Calculated volume per atom, maximum zone-centre phonon frequency without LO shift and shear modulus of crystals that contain cobalt

For 11 crystals that contain cobalt, we calculated the volume per atom, maximum zone-centre phonon frequency without LO shift and shear modulus with EAM, using LAMMPS. The results are collected in the table below. The mean atomic mass needs no calculation beyond the formula of each crystal.

| crystal | volume per atom (Å³) | max. phonon at Γ, no LO shift (cm⁻¹) | mean atomic mass (u) | shear modulus (GPa) |
|---|---|---|---|---|
| Fe4Co3Pd (Im-3m) | 11.822 | 321.8 | 63.32 | 66 |
| FeCo7 (Cmm2) | 11.154 | 316.7 | 58.55 | 60 |
| CoNi6Pd (P4/mmm) | 11.487 | 301.7 | 64.69 | 70 |
| CoNi2Cu2 (R-3m) | 11.319 | 298.2 | 60.68 | 69 |
| CoNi2Pt (P2/m) | 11.621 | 288.9 | 92.85 | 65 |
| CoNi8Pt3 (Pmmm) | 11.492 | 285.9 | 92.81 | 68 |
| Fe7Co4Ni3 (P4mm) | 11.442 | 283.6 | 57.34 | 56 |
| CoNi8 (I4/mmm) | 10.927 | 275.3 | 58.72 | 83 |
| CoNiPt (I4mm) | 12.024 | 272.6 | 104.24 | 56 |
| Fe3CoNiPd (Amm2) | 12.123 | 268.6 | 65.26 | 45 |
| FeCoAuPd (Pmmm) | 13.657 | 229.3 | 104.54 | 52 |

Of all the entries, CoNi8 reaches the highest shear modulus (83 GPa), while Fe3CoNiPd has the lowest shear modulus (45 GPa). Crystals with a higher shear modulus tend to have a smaller volume per atom, though not necessarily without exceptions. Fe4Co3Pd and Fe7Co4Ni3 run against this pattern. Fe4Co3Pd has the higher shear modulus (66 GPa vs. 56 GPa), and still its volume per atom, 11.822 Å³, is larger than the 11.442 Å³ found for Fe7Co4Ni3.